Calculated with r2SCAN in VASP, the net spin moments per atom of 13 crystals that contain cobalt are listed here. The crystal structures were relaxed beforehand with PBE. The mean atomic mass column follows directly from each formula.

| crystal | structure | mean atomic mass (u) | net moment per atom (μB) |
|---|---|---|---|
| Co3Rh | P-6m2 | 69.93 | 1.549 |
| CoAg | P4/mmm | 83.40 | 0.957 |
| LuCo3P2 | P6/mmm | 68.95 | 0.049 |
| Co5Pd3Si2Ge2 | Pmm2 | 67.95 | 0.264 |
| Fe5Co4Pt | P4/mmm | 71.00 | 2.265 |
| Co3Ag | P6_3/mmc | 71.17 | 1.460 |
| FeCo2Ni4Pt | P4mm | 75.45 | 1.230 |
| Co2Ni4Pd | R-3m | 65.58 | 1.004 |
| CoF3 | R-3c | 28.98 | 1.000 |
| FeCo2Ni | P4mm | 58.10 | 1.778 |
| Co3Au5 | P4mm | 145.21 | 0.736 |
| CoO | R-3m | 37.47 | 0.000 |
| V4Co3Ni5Sn4 | P-43m | 71.80 | 0.833 |

The net spin moment per atom is largest for Fe5Co4Pt and smallest for CoO. In these data, net spin moment per atom does not follow mean atomic mass in any clear way. Averaged over the 3 crystals that contain iron, the net spin moment per atom is 1.758 μB, against 0.785 μB for the rest. The mean atomic mass hardly separates Fe5Co4Pt (71.00 u) from V4Co3Ni5Sn4 (71.80 u). Their net spin moments per atom, 2.265 μB and 0.833 μB, are clearly apart.